### Results for point defects in crystals that contain tellurium: maximum shift of a host atom, outward shift of the neighbours and density of states near the Fermi level

The table lists the maximum shift of a host atom, outward shift of the neighbours and density of states near the Fermi level of 11 point defects in crystals that contain tellurium. I calculated all values with PBEsol in the unnamed code.

\begin{tabular}{lrrrrr}
\hline
crystal & crystal structure & defect & max. shift of a host atom (Å) & mean outward shift of neighbours (Å) & DOS within 0.4 eV of the Fermi level (states/eV per atom) \\
\hline
GeSn2Te4 & C2/m & Te vacancy (5-fold site), cell of 34 atoms & 0.15 & 0.050 & 0.4 \\
ReMoTe2S2 & Imm2 & Te vacancy (next to 1 Mo and 2 Re), cell of 23 atoms & 0.08 & 0.043 & 0.4 \\
Re3MoTe4S4 & R3m & Mo-on-Te antisite (next to 3 Re), cell of 48 atoms & 0.09 & 0.023 & 0.3 \\
AuPd2Te6 & P-31m & Te vacancy, cell of 26 atoms & 0.84 & 0.017 & 0.5 \\
NbTe2 & C2/m & Nb vacancy (site 1 of 2), cell of 26 atoms & 0.06 & -0.005 & 0.5 \\
Cr5Te8 & C2/m & Cr vacancy (site 2 of 3), cell of 25 atoms & 0.24 & -0.008 & 0.5 \\
La4InTe3 & I4/mmm & Te vacancy (site 1 of 2), cell of 31 atoms & 0.06 & -0.012 & 0.6 \\
Hf2SiGeTe2 & P-4m2 & Si-on-Te antisite, cell of 24 atoms & 0.06 & -0.037 & 0.2 \\
TiZnTe4 & P2/m & Zn vacancy, cell of 23 atoms & 0.17 & -0.090 & 0.5 \\
Ga2FeTe4 & P-42m & Te vacancy, cell of 27 atoms & 0.66 & -0.336 & 0.5 \\
Ga2In2Te5S & Cm & Te vacancy (next to 2 In), cell of 29 atoms & 0.64 & -0.519 & 0.1 \\
\hline
\end{tabular}

The maximum shift of a host atom does not follow the outward shift of the neighbours in any clear way here. In this set, the Te vacancy in GeSn2Te4 has the largest outward shift of the neighbours and the Te vacancy in Ga2In2Te5S the smallest outward shift of the neighbours, with values of 0.050 Å and -0.519 Å.